The table lists defect formation energy, density of states near the Fermi level and outward shift of the neighbours for 21 point defects in crystals that contain nitrogen. All values were obtained from PBE calculations in VASP 6.6.1.

| crystal | crystal structure | defect | defect formation energy (eV) | DOS within 0.4 eV of the Fermi level (states/eV per atom) | mean outward shift of neighbours (Å) |
|---|---|---|---|---|---|
| TaW2N3 | P-62c | Ta vacancy, cell of 35 atoms | -0.665 | 0.37 | 0.05 |
| Al3In3P2N4 | P3m1 | In vacancy (site 2 of 3), cell of 35 atoms | -0.561 | 0.12 | -0.41 |
| TaNbVN3 | P3m1 | Ta-on-V antisite, cell of 24 atoms | -0.193 | 0.13 | 0.03 |
| HfTiN | Pmn2_1 | Ti-on-Hf antisite, cell of 24 atoms | -0.074 | 0.51 | -0.05 |
| WMoN2 | P3m1 | W vacancy (site 1 of 2), cell of 31 atoms | 0.081 | 0.37 | 0.03 |
| GaInAsN | P3m1 | N vacancy, cell of 35 atoms | 0.923 | 0.16 | -0.55 |
| VN | P6_3/mmc | V vacancy (site 2 of 2), cell of 31 atoms | 1.212 | 0.51 | 0.04 |
| Ti2N | P4_2/mnm | Ti vacancy, cell of 23 atoms | 1.674 | 0.63 | 0.03 |
| HfTi3CN3 | P4/mmm | N vacancy (next to 6 Ti), cell of 31 atoms | 2.036 | 0.35 | 0.15 |
| Hf2CN | R-3m | C vacancy, cell of 27 atoms | 2.055 | 0.25 | 0.09 |
| Zr3TiN4 | Pmmm | Ti vacancy, cell of 31 atoms | 2.690 | 0.37 | 0.10 |
| TiTaCN | R3m | Ta vacancy, cell of 27 atoms | 2.721 | 0.28 | 0.05 |
| ScTi3N4 | Pm-3m | N vacancy (next to 2 Sc and 4 Ti), cell of 31 atoms | 2.872 | 0.40 | 0.08 |
| HfN | NiAs type | Hf vacancy, −3% biaxial strain in the (0001) plane, cell of 35 atoms | 3.050 | 0.27 | 0.07 |
| HfTi2N3 | P-3m1 | Ti vacancy, cell of 23 atoms | 3.087 | 0.34 | 0.08 |
| Ta2Nb2CN3 | P3m1 | Ta vacancy (next to 6 N), cell of 31 atoms | 3.441 | 0.35 | 0.09 |
| Zr2AlN | P6_3/mmc | Zr vacancy, cell of 31 atoms | 3.455 | 0.39 | 0.11 |
| Hf3Ti2NbN6 | Amm2 | Hf vacancy (site 1 of 3), cell of 23 atoms | 3.976 | 0.33 | 0.08 |
| TaNbN2 | Cm | Ta vacancy (3-fold site), cell of 23 atoms | 4.307 | 0.27 | 0.08 |
| Zr2CN | P-3m1 | Zr vacancy (next to 6 C), cell of 35 atoms | 8.411 | 0.30 | 0.13 |
| Hf3TiC3N | R3m | Hf vacancy (site 1 of 3), cell of 31 atoms | 8.531 | 0.24 | 0.07 |

The data show a tendency for outward shift of the neighbours to be larger where defect formation energy is higher. An exception is the Hf vacancy in Hf3TiC3N, whose defect formation energy of 8.531 eV exceeds that of the N vacancy in HfTi3CN3 (2.036 eV), yet whose outward shift of the neighbours (0.07 Å) is smaller than that of the N vacancy in HfTi3CN3 (0.15 Å).

Defect energies are for neutral defects, with atoms exchanged with the pure elements.